This entry recorded the density, effective electron mass and volume per atom of 13 crystals that contain gallium. All values were calculated at the PBE+D3(BJ) level with VASP 6.6.1.

```
crystal        structure  density (g/cm³)  electron mass (mₑ)  volume per atom (Å³)
GaB5PN5             Amm2             2.94                 0.5                 10.60
GaAlP2              P3m1             3.26                 0.3                 20.22
Al4Ga2Sb3P3           Pm             4.01                 0.2                 24.35
Ga5InS6               Cm             4.09                 0.2                 22.18
Ga2SeS            P6_3mc             4.52                 0.2                 22.99
AlGa2In3Se4S2         Cm             4.79                 0.1                 25.76
Ga8Te2Se5S            Pm             5.02                 0.1                 25.65
GaSe                 R3m             5.06                 0.1                 24.42
Ga2In2Se3S           R3m             5.10                 0.1                 25.95
Ga3TeSe2              Cm             5.20                 0.1                 26.33
Ga2TeSe             P3m1             5.31                 0.1                 27.06
GaIn2Se3            C2/m             5.95                 0.2                 24.95
AlGaTl2Se3S         P3m1             6.10                 0.1                 26.34
```

Crystals with a larger effective electron mass tended to have a smaller volume per atom. Not every crystal followed this tendency. GaIn2Se3, with an effective electron mass of 0.2 mₑ, had a larger effective electron mass than GaSe (0.1 mₑ), yet its volume per atom of 24.95 Å³ was larger than the 24.42 Å³ of GaSe. A mean volume per atom of 18.39 Å³ was found for the 3 crystals that contain phosphorus, compared with 25.16 Å³ for the remainder.